The table below lists formation energy and lattice parameter a for 7 crystals of space group I4_1md that contain oxygen. These are calculated values, obtained with PBEsol using the unnamed plane-wave code.

```
crystal,formation energy (eV/atom),a (Å)
WSiO4,-2.176,6.1165
AlIrO4,-1.778,6.2523
GaIrO4,-1.277,6.3289
HfSiO4,-2.982,6.3921
InIrO4,-1.074,6.5518
TiSnO4,-2.382,6.6209
Ti4CO,-1.363,6.9877
```

The lattice parameter a is largest for Ti4CO, with 6.9877 Å, and smallest for WSiO4, with 6.1165 Å. The lattice parameter a does not say much about the formation energy here. The two do not follow any clear pattern. In AlIrO4 6.2523 Å, GaIrO4 6.3289 Å, InIrO4 6.5518 Å, where only one element moves down its group, the lattice parameter a goes up at each step.